**On the formation energy, density, elastic constant C33 and Poisson's ratio of crystals of three elements**

We calculated the formation energy, density, elastic constant C33 and Poisson's ratio of 6 crystals of three elements with PET-OMat-S, running UPET, and the values are set out in the table below.

```
crystal   structure  formation energy (eV/atom)  density (g/cm³)  C33 (GPa)  Poisson's ratio
ScAl5N6        P3m1                      -1.453             3.24        306            0.279
Y2In3N5      I4/mmm                      -0.563             7.13        274            0.235
TiTaCu2      P4/mmm                       0.055            10.03        168            0.383
SrLiAs        P-6m2                      -0.944             3.84         79            0.222
BaPd2Bi2     P4/mmm                      -0.489             9.11         55            0.353
AlGaBi2       I-42d                       0.077             6.32         54            0.253
```

The elastic constant C33 and the formation energy largely ran against each other: a higher elastic constant C33 usually came with a lower formation energy. An exception was found in Y2In3N5 and SrLiAs. Although the elastic constant C33 was higher for Y2In3N5 (274 GPa) than for SrLiAs (79 GPa), the formation energy of Y2In3N5 was higher: -0.563 eV/atom against -0.944 eV/atom. The elastic constant C33 ranged from 54 GPa for AlGaBi2 to 306 GPa for ScAl5N6.